# Crystals of space group Cmmm, calculated densities of states near the Fermi level

The densities of states near the Fermi level below were calculated for 13 crystals of space group Cmmm with MS2, using VASP. The structures used here were relaxed with PBEsol in advance. Unlike the other columns, mean atomic mass is taken from the formula rather than calculated.

```json
[
  {"crystal": "NbVSe4", "DOS within 0.2 eV of the Fermi level (states/eV per atom)": 0.54, "mean atomic mass (u)": 76.62},
  {"crystal": "TiTaO4", "DOS within 0.2 eV of the Fermi level (states/eV per atom)": 0.45, "mean atomic mass (u)": 48.80},
  {"crystal": "LaBi2", "DOS within 0.2 eV of the Fermi level (states/eV per atom)": 0.51, "mean atomic mass (u)": 185.62},
  {"crystal": "FeCo", "DOS within 0.2 eV of the Fermi level (states/eV per atom)": 0.53, "mean atomic mass (u)": 57.39},
  {"crystal": "WGeO4", "DOS within 0.2 eV of the Fermi level (states/eV per atom)": 0.28, "mean atomic mass (u)": 53.41},
  {"crystal": "YAg2Te2F", "DOS within 0.2 eV of the Fermi level (states/eV per atom)": 0.22, "mean atomic mass (u)": 96.47},
  {"crystal": "LaSn2", "DOS within 0.2 eV of the Fermi level (states/eV per atom)": 0.50, "mean atomic mass (u)": 125.44},
  {"crystal": "VSnS4", "DOS within 0.2 eV of the Fermi level (states/eV per atom)": 0.26, "mean atomic mass (u)": 49.65},
  {"crystal": "NbVO4", "DOS within 0.2 eV of the Fermi level (states/eV per atom)": 0.30, "mean atomic mass (u)": 34.64},
  {"crystal": "TiVO4", "DOS within 0.2 eV of the Fermi level (states/eV per atom)": 0.52, "mean atomic mass (u)": 27.13},
  {"crystal": "CuRu", "DOS within 0.2 eV of the Fermi level (states/eV per atom)": 1.26, "mean atomic mass (u)": 82.31},
  {"crystal": "TaVO4", "DOS within 0.2 eV of the Fermi level (states/eV per atom)": 0.32, "mean atomic mass (u)": 49.31},
  {"crystal": "TiNbO4", "DOS within 0.2 eV of the Fermi level (states/eV per atom)": 0.54, "mean atomic mass (u)": 34.13}
]
```

Density of states near the Fermi level ranges from 0.22 states/eV per atom for YAg2Te2F to 1.26 states/eV per atom for CuRu. The mean atomic mass does not follow the density of states near the Fermi level in any clear way. Replacing one element by its heavier group neighbours gives no steady trend in density of states near the Fermi level: TiVO4 0.52 states/eV per atom, TiNbO4 0.54 states/eV per atom, TiTaO4 0.45 states/eV per atom. For LaBi2 and TiVO4, density of states near the Fermi level is nearly equal (0.51 states/eV per atom against 0.52 states/eV per atom), while mean atomic mass differs clearly (185.62 u against 27.13 u).